## Computed work function, mean nearest-neighbour distance and density of states near the Fermi level for a set of films that contain tungsten

The work function, mean nearest-neighbour distance and density of states near the Fermi level given below for 11 films that contain tungsten were obtained from PBEsol calculations performed with Quantum ESPRESSO 7.5.

| crystal | crystal structure | film | work function (eV) | mean nearest-neighbour distance (Å) | DOS within 0.2 eV of the Fermi level (states/eV per atom) |
|---|---|---|---|---|---|
| Ti2NbW3C6(010) | C2/m | 13.8 Å | 4.395 | 2.12 | 0.4 |
| WMoSi4(110) | Cmme | 7.8 Å | 4.872 | 2.46 | 0.4 |
| TaWO4(100) | Cmmm | 14.0 Å | 4.493 | 1.97 | 0.5 |
| Ta3WN4(100) | Imm2 | 5.8 Å | 4.481 | 2.09 | 0.5 |
| Ta2WN3(10-10) | P-62m | 4.5 Å | 4.513 | 1.99 | 0.6 |
| VWMoSi6(100) | Fmm2 | 9.0 Å | 4.309 | 2.52 | 0.7 |
| Nb2Al3W3(100) | – | 8 Å, W at the surface | 4.938 | 2.69 | 0.8 |
| TiW2(11-20) | CdI2 type | 11.1 Å | 4.705 | 2.65 | 1.0 |
| NiW3(111) | Cu3Au type | 4.5 Å | 4.795 | 2.59 | 1.1 |
| W2Mo5(001) | C2/m | 5.2 Å | 3.962 | 2.55 | 1.1 |
| TiW(100) | Cmmm | 11.0 Å | 3.907 | 2.65 | 1.3 |

Crystals with a higher density of states near the Fermi level generally also have a larger mean nearest-neighbour distance, although the trend is not without exceptions. Ta2WN3(10-10) and WMoSi4(110) provide a counterexample. The density of states near the Fermi level of Ta2WN3(10-10) is higher (0.6 states/eV per atom against 0.4 states/eV per atom), but the mean nearest-neighbour distance of Ta2WN3(10-10) is smaller (1.99 Å against 2.46 Å). The mean density of states near the Fermi level is 0.5 states/eV per atom for the 3 crystals that contain tantalum and 0.9 states/eV per atom for those that do not.